Calculated values of mean nearest-neighbour distance and band gap for 14 crystals of space group R3m are collected in the table. The calculations used PBEsol in the unnamed code. Caution: some of these crystals exist only on paper, and calculations like these cannot tell whether all of them can be made.

```
crystal     mean nearest-neighbour distance (Å)  band gap (eV)
CaAsCN                                    1.690            1.1
Mg2Zn5Te6S                                2.592            0.7
Si3Ge5                                    2.400            0.3
LaB3C3                                    1.680            0.0
GeSnC3                                    1.908            0.0
InAlN2                                    1.951            0.8
ZrSiC2                                    1.970            0.9
Si7Ge                                     2.356            0.4
ZnInPTe                                   2.456            0.5
Ti7NbC4                                   2.091            0.0
InGaZnO4                                  1.983            1.2
LaTbFeCo3                                 2.562            0.0
Mg2Zn3S5                                  2.349            2.3
ZrTiGe                                    2.543            0.0
```

The mean nearest-neighbour distance does not follow the band gap in any clear way across these crystals. On average, the band gap is 1.2 eV for the 4 crystals that contain zinc and 0.4 eV for the others.